**Crystals that contain strontium compared by volume per atom and density**

We calculated the volume per atom and density of 8 crystals that contain strontium with LDA, using VASP 6.6.1, and collected the results in the table below. The mean atomic mass is not a calculated result. It follows directly from the formula. Keep in mind that these calculations say nothing about whether each crystal can actually be made. Some are known only on paper.

```json
[
  {"crystal": "Sr4BiSb (I4mm)", "volume per atom (Å³)": 35.64, "density (g/cm³)": 5.3, "mean atomic mass (u)": 113.5},
  {"crystal": "SrAg2Sn2 (I4/mmm)", "volume per atom (Å³)": 24.01, "density (g/cm³)": 7.5, "mean atomic mass (u)": 108.2},
  {"crystal": "SrCaTe2 (P4/mmm)", "volume per atom (Å³)": 32.68, "density (g/cm³)": 4.9, "mean atomic mass (u)": 95.7},
  {"crystal": "SrAu2O4 (I4_1/a)", "volume per atom (Å³)": 13.44, "density (g/cm³)": 9.6, "mean atomic mass (u)": 77.9},
  {"crystal": "SrHfGa10Fe2 (Pmmm)", "volume per atom (Å³)": 16.15, "density (g/cm³)": 7.9, "mean atomic mass (u)": 76.8},
  {"crystal": "BaSrO2 (P-6m2)", "volume per atom (Å³)": 17.63, "density (g/cm³)": 6.1, "mean atomic mass (u)": 64.2},
  {"crystal": "BaSrZn2S2O2 (Amm2)", "volume per atom (Å³)": 17.59, "density (g/cm³)": 5.3, "mean atomic mass (u)": 56.5},
  {"crystal": "Sr2NbWO6 (P4/m)", "volume per atom (Å³)": 12.44, "density (g/cm³)": 7.3, "mean atomic mass (u)": 54.8}
]
```

The volume per atom is largest for Sr4BiSb (35.64 Å³) and smallest for Sr2NbWO6 (12.44 Å³). Crystals with a larger volume per atom tend to have a higher mean atomic mass as well, though not in every case.

The trend does not hold for BaSrO2 and SrAu2O4. The volume per atom is 17.63 Å³ for BaSrO2 and 13.44 Å³ for SrAu2O4, while the mean atomic mass is 64.2 u for BaSrO2, which is lower than the 77.9 u of SrAu2O4. If we take only the 4 crystals that contain oxygen, the mean volume per atom is 15.27 Å³. For the rest it is 27.12 Å³.